For 13 crystals that contain tungsten I computed the densities of states near the Fermi level with SCAN in VASP 6.6.1. The table gives the results. All structures come from an earlier relaxation with PBE+D3(BJ). Only the mean atomic mass is not a calculated quantity here, since it follows from the formula.

| crystal | structure | DOS within 0.2 eV of the Fermi level (states/eV per atom) | mean atomic mass (u) |
|---|---|---|---|
| WAs2 | I4/mmm | 0.56 | 111.2 |
| VWSe2S2 | P3m1 | 0.11 | 76.1 |
| WSnSe2S2 | P-6m2 | 0.29 | 87.4 |
| ReWSe4 | P-6m2 | 0.40 | 114.3 |
| NbWTe2S2 | P-6m2 | 0.66 | 99.3 |
| TaWSe2S2 | P3m1 | 0.41 | 97.8 |
| TaWS4 | P-6m2 | 0.37 | 82.2 |
| VWS4 | P-6m2 | 0.14 | 60.5 |
| NbWS4 | P-6m2 | 0.40 | 67.5 |
| TaWSe3S | P3m1 | 0.43 | 105.6 |
| HfWSe2S2 | P3m1 | 0.15 | 97.4 |
| ReWSe2S2 | P3m1 | 0.45 | 98.7 |
| ReWTeS3 | P3m1 | 0.31 | 99.0 |

As a tendency, I see a higher density of states near the Fermi level in the crystals whose mean atomic mass is higher. Compared with NbWS4, HfWSe2S2 has a higher mean atomic mass (97.4 u against 67.5 u) and still a density of states near the Fermi level that is lower (0.15 states/eV per atom against 0.40 states/eV per atom). Replacing one element by the next in its group, as in VWS4 0.14 states/eV per atom, NbWS4 0.40 states/eV per atom, TaWS4 0.37 states/eV per atom, moves the density of states near the Fermi level up and down rather than steadily. The mean atomic mass hardly separates HfWSe2S2 (97.4 u) from ReWSe2S2 (98.7 u), but the density of states near the Fermi level does, at 0.15 states/eV per atom and 0.45 states/eV per atom.